# Computed values of density, bulk modulus and Young's modulus for crystals of space group Cm

For 6 crystals of space group Cm, the density, bulk modulus and Young's modulus were calculated with PBEsol, using CP2K 2026.2, and the results are collected in the following table. The mean atomic mass is included for reference. It is fixed by the formula and does not come from the calculations. It should be kept in mind that such calculations cannot establish whether every crystal listed can be made. Some are known only on paper.

| crystal | density (g/cm³) | bulk modulus (GPa) | Young's modulus (GPa) | mean atomic mass (u) |
|---|---|---|---|---|
| Sc2AlGaS5O | 3.30 | 83.62 | 96 | 36.29 |
| SiGe | 3.82 | 76.63 | 130 | 50.36 |
| ZnCd3TeSe2S | 5.39 | 52.12 | 47 | 90.03 |
| Ge3Pb | 6.28 | 47.92 | 59 | 106.27 |
| SnPb3TeSe3 | 7.55 | 42.49 | 61 | 138.10 |
| NbWAsP3 | 7.82 | 171.64 | 267 | 74.10 |

A tendency can be seen in the table: where the Young's modulus is higher, the bulk modulus is usually higher too. If SnPb3TeSe3 is compared with ZnCd3TeSe2S, the tendency is seen to be reversed. The Young's modulus of SnPb3TeSe3 (61 GPa) is higher than that of ZnCd3TeSe2S (47 GPa), whereas its bulk modulus (42.49 GPa) is lower than that of ZnCd3TeSe2S (52.12 GPa). At one end of the range lies NbWAsP3, whose Young's modulus of 267 GPa is the highest in the table. At the other end lies ZnCd3TeSe2S, with 47 GPa.